Table of formation energy and lattice parameter a, crystals of space group R3c that contain oxygen

For 10 crystals of space group R3c that contain oxygen, the formation energy and lattice parameter a were calculated in SevenNet with SevenNet-0+D3(BJ). The results are tabulated here. Unlike the other columns, the mean atomic mass follows directly from the formula.

```
crystal,mean atomic mass (u),formation energy (eV/atom),a (Å)
HfCdO3,67.78,-2.62,5.57
ZrCdO3,50.33,-2.47,5.61
LuAlO3,49.99,-3.46,5.21
LiTaO3,47.18,-2.80,5.15
CdTiO3,41.65,-2.32,5.38
MgZrO3,32.71,-3.16,5.31
AlGaO3,28.94,-2.54,4.90
MgTiO3,24.03,-3.04,5.08
ScAlO3,23.99,-3.37,5.08
MgSiO3,20.08,-2.75,4.84
```

Where the lattice parameter a is larger, the mean atomic mass is usually higher too. CdTiO3 runs against this: its lattice parameter a is larger than that of LuAlO3 (5.38 Å against 5.21 Å), yet its mean atomic mass is lower (41.65 u against 49.99 u). Mean lattice parameter a: 5.52 Å for the 3 crystals that contain cadmium, 5.08 Å for the rest. Of all entries, ZrCdO3 shows the largest lattice parameter a (5.61 Å) and MgSiO3 the smallest lattice parameter a (4.84 Å).